# Band gaps for a set of crystals that contain magnesium

The table below lists the band gaps of 8 crystals that contain magnesium, as calculated with PBEsol+U in Quantum ESPRESSO 7.5. Prior to these calculations, each crystal structure was relaxed with r2SCAN. The column of mean atomic masses was derived from the formulas, not from the calculations.

| crystal | band gap (eV) | mean atomic mass (u) |
|---|---|---|
| MgCdMo2O8 (P2) | 2.397 | 38.1 |
| MgCd2Te3 (P3m1) | 0.958 | 105.3 |
| MgZrO3 (P4mm) | 2.342 | 32.7 |
| MgHfO3 (P4mm) | 2.106 | 50.2 |
| MgZnCdO3 (Cm) | 0.839 | 41.7 |
| MgZn2Te3 (P3m1) | 1.295 | 89.6 |
| MgHg2Te3 (P3m1) | 0.000 | 134.7 |
| MgZnSe2 (R-3m) | 0.307 | 61.9 |

The largest band gap in the table is found for MgCdMo2O8, at 2.397 eV, and the smallest band gap for MgHg2Te3, at 0.000 eV. On the whole, a larger band gap is accompanied by a lower mean atomic mass, though some exceptions occur. An exception to this is found in MgCd2Te3 and MgZnSe2. The band gap of MgCd2Te3 is larger (0.958 eV against 0.307 eV), yet its mean atomic mass is higher, at 105.3 u compared with 61.9 u. A further exception is given by MgZn2Te3 and MgZnCdO3: MgZn2Te3 has the larger band gap (1.295 eV against 0.839 eV), yet its mean atomic mass of 89.6 u is higher than the 41.7 u found for MgZnCdO3. The table may be divided into the 4 crystals that contain oxygen and the others. The mean band gap is 1.921 eV in the first group and 0.640 eV in the second. The series MgZn2Te3 1.295 eV, MgCd2Te3 0.958 eV, MgHg2Te3 0.000 eV may be considered. A single element is replaced by the next one down its group each time, and the band gap is found to decrease at every step.